Density and mean nearest-neighbour distance for a set of crystals that contain silicon

Calculations with r2SCAN, carried out in GPAW, provide the density and mean nearest-neighbour distance of the 11 crystals that contain silicon listed in the table below. It should be kept in mind that the mean atomic mass follows from the formula and is therefore not an outcome of the calculations.

| crystal | structure | mean atomic mass (u) | density (g/cm³) | mean nearest-neighbour distance (Å) |
|---|---|---|---|---|
| HfCo6Si3Ge3 | P-6m2 | 64 | 8.66 | 2.376 |
| Ti3PtSi4 | Pm | 56 | 6.33 | 2.467 |
| Si2Pb | P3m1 | 88 | 5.58 | 2.478 |
| ZrMoSi4 | Cmme | 50 | 5.52 | 2.597 |
| SnGeSiC | Cm | 58 | 5.24 | 2.090 |
| ZrSiC2 | Pmm2 | 36 | 4.72 | 1.843 |
| Si3Ge4C | P3m1 | 48 | 4.23 | 2.246 |
| Si3SnC2 | Cm | 38 | 3.91 | 1.971 |
| Si3Ge | P-4m2 | 39 | 3.13 | 2.374 |
| SiP2C | P1 | 26 | 2.63 | 1.908 |
| SiO2 | Ama2 | 20 | 2.20 | 1.621 |

In most cases, a larger mean nearest-neighbour distance is accompanied by a higher mean atomic mass. ZrMoSi4 departs from this tendency: its mean nearest-neighbour distance is larger than that of HfCo6Si3Ge3 (2.597 Å against 2.376 Å), yet its mean atomic mass is lower (50 u against 64 u). Among these crystals, the mean nearest-neighbour distance is largest for ZrMoSi4 (2.597 Å) and smallest for SiO2 (1.621 Å). Ti3PtSi4 and Si2Pb have nearly the same mean nearest-neighbour distance (2.467 Å and 2.478 Å), yet their mean atomic mass differs clearly (56 u against 88 u).